## Volume per atom and density, calculated for crystals that contain iridium

The table gives volume per atom and density for 7 crystals that contain iridium, calculated with PET-MAD-S 1.6 in UPET 0.3.1. The mean atomic masses are fixed by the formulas and were not calculated.

| crystal | structure | volume per atom (Å³) | density (g/cm³) | mean atomic mass (u) |
|---|---|---|---|---|
| Ir3RuO8 | C2/m | 10.58 | 10.54 | 67 |
| VIrSi2 | Pmc2_1 | 13.25 | 9.38 | 75 |
| AlGa3Ir4 | Im-3m | 13.74 | 15.19 | 126 |
| Al2PtIr | Heusler | 14.00 | 13.09 | 110 |
| PdPtIr2Si4 | Pm | 14.53 | 11.40 | 100 |
| Pt3IrSi4 | Pm | 14.87 | 12.42 | 111 |
| La2Pd3IrSn4 | P4mm | 22.52 | 9.32 | 126 |

The volume per atom is largest for La2Pd3IrSn4 and smallest for Ir3RuO8. As a rule, though not in every case, the crystals with a higher mean atomic mass also have a larger volume per atom. An exception is AlGa3Ir4. Its mean atomic mass, 126 u, is higher than that of PdPtIr2Si4, 100 u, but its volume per atom, 13.74 Å³, is smaller than the 14.53 Å³ of PdPtIr2Si4.